**Transverse speed of sound, formation energy and density for crystals of space group Cm that contain tin**

Here we collect 7 crystals of space group Cm that contain tin. For each one the table gives the transverse speed of sound, formation energy and density, calculated with LDA using CP2K.

| crystal | transverse speed of sound (km/s) | formation energy (eV/atom) | density (g/cm³) |
|---|---|---|---|
| SiGe4Sn5 | 2.6 | 0.067 | 5.66 |
| Ge2SnS3 | 2.4 | -0.377 | 4.85 |
| Si4GeSn3 | 2.9 | 0.169 | 4.60 |
| Ni3Sn2Bi2 | 2.0 | -0.014 | 10.71 |
| GeSn2Te3Se | 1.6 | -0.149 | 6.35 |
| GeSn2TeSe3 | 1.7 | -0.220 | 6.22 |
| Si6GeSn5 | 2.8 | 0.214 | 4.33 |

Si4GeSn3 comes out on top in transverse speed of sound, at 2.9 km/s, while GeSn2Te3Se sits at the bottom with 1.6 km/s. On the whole, a higher density goes with a lower transverse speed of sound in this table. Expect some exceptions. The tendency does not hold for SiGe4Sn5 and Ge2SnS3. The density of SiGe4Sn5 is 5.66 g/cm³ and that of Ge2SnS3 is 4.85 g/cm³, but the transverse speed of sound of SiGe4Sn5 (2.6 km/s) is higher than that of Ge2SnS3 (2.4 km/s).